### Calculated c-axis product of resistivity and mean free path, longitudinal speed of sound and Drude plasma energy of crystals of two elements

Here we collect calculated values of the c-axis product of resistivity and mean free path, longitudinal speed of sound and Drude plasma energy for 13 crystals of two elements. Every value comes from r2SCAN calculations run in the unnamed code.

```json
[
  {"crystal": "TaN (P-62m)", "c-axis product of resistivity and mean free path (×10⁻¹⁶ Ω m²)": 39.255, "longitudinal speed of sound (km/s)": 6.4, "Drude plasma energy (eV)": 3.252},
  {"crystal": "WN (WC type)", "c-axis product of resistivity and mean free path (×10⁻¹⁶ Ω m²)": 5.049, "longitudinal speed of sound (km/s)": 6.3, "Drude plasma energy (eV)": 8.515},
  {"crystal": "Pd3Mo (I4/mmm)", "c-axis product of resistivity and mean free path (×10⁻¹⁶ Ω m²)": 21.505, "longitudinal speed of sound (km/s)": 5.5, "Drude plasma energy (eV)": 4.829},
  {"crystal": "TiW2 (CdI2 type)", "c-axis product of resistivity and mean free path (×10⁻¹⁶ Ω m²)": 7.675, "longitudinal speed of sound (km/s)": 5.0, "Drude plasma energy (eV)": 5.803},
  {"crystal": "MgCu2 (P6/mmm)", "c-axis product of resistivity and mean free path (×10⁻¹⁶ Ω m²)": 7.303, "longitudinal speed of sound (km/s)": 5.0, "Drude plasma energy (eV)": 8.736},
  {"crystal": "TaW2 (I4/mmm)", "c-axis product of resistivity and mean free path (×10⁻¹⁶ Ω m²)": 11.653, "longitudinal speed of sound (km/s)": 4.9, "Drude plasma energy (eV)": 6.589},
  {"crystal": "ZrTe (NiAs type)", "c-axis product of resistivity and mean free path (×10⁻¹⁶ Ω m²)": 31.797, "longitudinal speed of sound (km/s)": 4.9, "Drude plasma energy (eV)": 2.733},
  {"crystal": "Ta2Nb3 (R-3m)", "c-axis product of resistivity and mean free path (×10⁻¹⁶ Ω m²)": 6.067, "longitudinal speed of sound (km/s)": 4.6, "Drude plasma energy (eV)": 6.999},
  {"crystal": "NiSe (NiAs type)", "c-axis product of resistivity and mean free path (×10⁻¹⁶ Ω m²)": 6.329, "longitudinal speed of sound (km/s)": 4.6, "Drude plasma energy (eV)": 4.993},
  {"crystal": "AlAg (R-3m)", "c-axis product of resistivity and mean free path (×10⁻¹⁶ Ω m²)": 12.490, "longitudinal speed of sound (km/s)": 4.5, "Drude plasma energy (eV)": 8.034},
  {"crystal": "TaNb (P4/nmm)", "c-axis product of resistivity and mean free path (×10⁻¹⁶ Ω m²)": 4.509, "longitudinal speed of sound (km/s)": 4.5, "Drude plasma energy (eV)": 8.290},
  {"crystal": "CuIr2 (I4/mcm)", "c-axis product of resistivity and mean free path (×10⁻¹⁶ Ω m²)": 5.881, "longitudinal speed of sound (km/s)": 4.4, "Drude plasma energy (eV)": 4.231},
  {"crystal": "Ag2F (CdI2 type)", "c-axis product of resistivity and mean free path (×10⁻¹⁶ Ω m²)": 100.710, "longitudinal speed of sound (km/s)": 3.8, "Drude plasma energy (eV)": 4.772}
]
```

For the longitudinal speed of sound, the extremes are TaN (6.4 km/s) and Ag2F (3.8 km/s), the former being the highest and the latter the lowest. Sorting the crystals by c-axis product of resistivity and mean free path does not bring any clear order to the longitudinal speed of sound.